The following table gives calculated values of maximum shift of a host atom and defect formation energy for 13 point defects in crystals that contain aluminium. The calculations were carried out in UPET at the PET-OMat-S level.

```
crystal	crystal structure	defect	max. shift of a host atom (Å)	defect formation energy (eV)
Al2GaInN4	P-42m	Al-on-In antisite, cell of 32 atoms	0.20	-3.2
AlIn3N4	R3m	Al-on-In antisite (site 3 of 3), cell of 32 atoms	0.24	-2.7
AlGaIn2S6	R3	Li interstitial, cell of 31 atoms	0.37	-1.4
Al6PN5	P3m1	Li interstitial, cell of 37 atoms	0.09	1.0
Nb3Al	Pm-3n	Nb vacancy, cell of 31 atoms	0.06	2.1
TiAl5CoMo	P4/mmm	Ti vacancy, cell of 31 atoms	0.10	2.5
Al2Au	antifluorite	Au vacancy, cell of 23 atoms	0.11	2.7
AlRu	CsCl type	Al vacancy, cell of 31 atoms	0.08	2.8
Al2Ga4SbP5	Cm	P vacancy (site 4 of 5), cell of 23 atoms	0.58	2.9
Sc3AlInN5	R3m	N vacancy (site 5 of 5), cell of 29 atoms	0.10	3.7
Al3InP4	Amm2	Al vacancy (site 2 of 2), cell of 31 atoms	0.07	5.1
Al3B5N8	Cm	B vacancy (site 4 of 5), cell of 31 atoms	0.30	6.9
KAlSiO4	P6_3	Al vacancy, cell of 41 atoms	0.41	12.9
```

Comparing the defect formation energy with the maximum shift of a host atom, we find no consistent pattern in these data. Averaged over the 3 crystals that contain gallium, the defect formation energy comes to -0.6 eV, compared with 3.7 eV for the others. Energies of the defects are given for neutral defects and for exchange of atoms with the pure elements.